This table gives calculated gap between filled and empty levels and distance to the site's neighbours for 7 germanium-doped crystals that contain carbon. All values come from PBEsol calculations that we run in GPAW.

| crystal | crystal structure | defect | gap between filled and empty levels (eV) | mean distance to neighbours (Å) |
|---|---|---|---|---|
| LiBC | P6_3/mmc | Ge-doped, cell of 54 atoms | 0.0 | 1.82 |
| Al4C3 | R-3m | Ge-doped, cell of 28 atoms | 0.0 | 2.13 |
| Si4SnC5 | P3m1 | Ge-doped, cell of 40 atoms | 1.0 | 1.99 |
| Si3SnC4 | P3m1 | Ge-doped, cell of 32 atoms | 1.0 | 2.00 |
| Si5SnC6 | Cm | Ge-doped, cell of 24 atoms | 0.9 | 1.97 |
| SiSnC2 | P3m1 | Ge-doped, cell of 36 atoms | 0.7 | 2.05 |
| C | – | Ge-doped, sheet, cell of 32 atoms | 0.4 | 1.88 |

Taking the 4 crystals that contain silicon as one group, we obtain a mean gap between filled and empty levels of 0.9 eV. The other crystals give 0.1 eV. In this table, the distance to the site's neighbours and the gap between filled and empty levels show no clear relation.